# Calculated defect formation energy and maximum shift of a host atom of oxygen interstitials in crystals that contain oxygen

The table lists the defect formation energy and maximum shift of a host atom of 16 oxygen interstitials in crystals that contain oxygen, which we calculate with MACE-MPA-0 in MACE.

```
crystal    crystal structure                                                                     defect  defect formation energy (eV)  max. shift of a host atom (Å)
Cd6SnO8                Fm-3m                                           O interstitial, cell of 31 atoms                           1.2                           1.07
AlGaIn2O6              P-6m2                                           O interstitial, cell of 31 atoms                           1.6                           0.84
MgZn2CdO4                 Pm                                           O interstitial, cell of 33 atoms                           1.2                           0.82
ScZnInO4                 R3m                                           O interstitial, cell of 29 atoms                           0.8                           0.81
LaSc2GaO6                 R3                                           O interstitial, cell of 41 atoms                           0.9                           0.78
SrTi2PbO6               Pmm2                                           O interstitial, cell of 31 atoms                           0.9                           0.75
Ga2O3                   R-3c                                           O interstitial, cell of 41 atoms                           6.2                           0.73
MgZnO2                   R3m                                           O interstitial, cell of 29 atoms                           1.2                           0.71
Si2N2O                Cmc2_1                                           O interstitial, cell of 31 atoms                           1.4                           0.68
Mg3ZnO4                 R-3m                                           O interstitial, cell of 33 atoms                           2.2                           0.63
ZrO2                  P2_1/c                                           O interstitial, cell of 25 atoms                           6.8                           0.62
ZnO                     Imm2  O interstitial, −4.5% biaxial strain in the (110) plane, cell of 33 atoms                           2.0                           0.58
Ba6Bi3O2              I4/mmm                                           O interstitial, cell of 34 atoms                          -2.4                           0.48
Ba2LaNbO6               C2/m                                           O interstitial, cell of 31 atoms                           0.4                           0.47
Ag3AsO4                P-43n                                           O interstitial, cell of 33 atoms                           0.9                           0.34
Al2SiO5                 Pnnm                                           O interstitial, cell of 33 atoms                           2.0                           0.30
```

The largest value of the defect formation energy belongs to the O interstitial in ZrO2 (6.8 eV) and the smallest to the O interstitial in Ba6Bi3O2 (-2.4 eV). The maximum shift of a host atom does not follow the defect formation energy in any clear way across these crystals. All defects carry no charge. Their energies assume that atoms are exchanged with the pure elements.